The table lists 7 crystals of space group I-4m2 with their Poisson's ratio, c-axis lattice thermal conductivity at 300 K, shear modulus and maximum zone-centre phonon frequency without LO shift. All values were calculated with PET-OMAD-S in UPET 0.3.1.

```
crystal      Poisson's ratio  c-axis lattice thermal conductivity at 300 K (W/(m K))  shear modulus (GPa)  max. phonon at Γ, no LO shift (cm⁻¹)
Mg2Zn2CdTe5             0.33                                                    3.86                   16                                 289.3
Zn2HgTe2Se              0.32                                                    0.83                   20                                 191.4
AlIn2As3                0.29                                                    9.75                   27                                 337.6
Si4GeSn                 0.28                                                   18.10                   37                                 458.2
Al3As2N                 0.28                                                   11.19                   46                                 479.1
AlGa4Sb5                0.27                                                   17.68                   27                                 326.8
Al2GaN3                 0.26                                                   71.67                  109                                 758.8
```

Of all crystals here, Al2GaN3 has the highest c-axis lattice thermal conductivity at 300 K. Its value is 71.67 W/(m K). The lowest c-axis lattice thermal conductivity at 300 K belongs to Zn2HgTe2Se, with 0.83 W/(m K). Crystals with a higher Poisson's ratio mostly have a lower c-axis lattice thermal conductivity at 300 K. There are exceptions. Among the departures from this tendency is Mg2Zn2CdTe5. Its Poisson's ratio of 0.33 exceeds the 0.32 of Zn2HgTe2Se, whereas its c-axis lattice thermal conductivity at 300 K (3.86 W/(m K)) is higher than the 0.83 W/(m K) found for Zn2HgTe2Se.